## Films with (110) faces that contain iridium: surface energy and mean nearest-neighbour distance

The 11 films with (110) faces that contain iridium in the table come with their surface energy and mean nearest-neighbour distance. These are PET-MAD-S 1.6 results from UPET.

```
crystal,crystal structure,film,surface energy (J/m²),mean nearest-neighbour distance (Å)
IrMo(110),Pmma,10.6 Å,3.3,2.6274
PtIr4(110),I4/m,8.6 Å,3.1,2.6394
Ir(110),fcc,4.1 Å,2.9,2.5351
AlIr(110),CsCl type,8.5 Å,2.2,2.5505
Al2RhIr(110),P4/mmm,4.2 Å,2.2,2.5505
Al2CuIr(110),P4/mmm,6.3 Å,1.7,2.5416
YIrC2(110),Amm2,8.5 Å,1.6,1.8095
ZnIrRuSn(110),P4mm,8.8 Å,1.5,2.6222
TaIrSi2(110),Pmn2_1,10.0 Å,1.3,2.4435
IrSnSe(110),P2_1/c,8.6 Å,1.2,2.4815
CaHfZnIr(110),F-43m,9.4 Å,0.8,2.7053
```

In these crystals, mean nearest-neighbour distance and surface energy do not appear to be related in any clear way. The highest surface energy in the table belongs to IrMo(110), at 3.3 J/m². The lowest belongs to CaHfZnIr(110), at 0.8 J/m². IrMo(110) and ZnIrRuSn(110) have nearly the same mean nearest-neighbour distance, 2.6274 Å and 2.6222 Å. Their surface energy differs clearly: 3.3 J/m² against 1.5 J/m².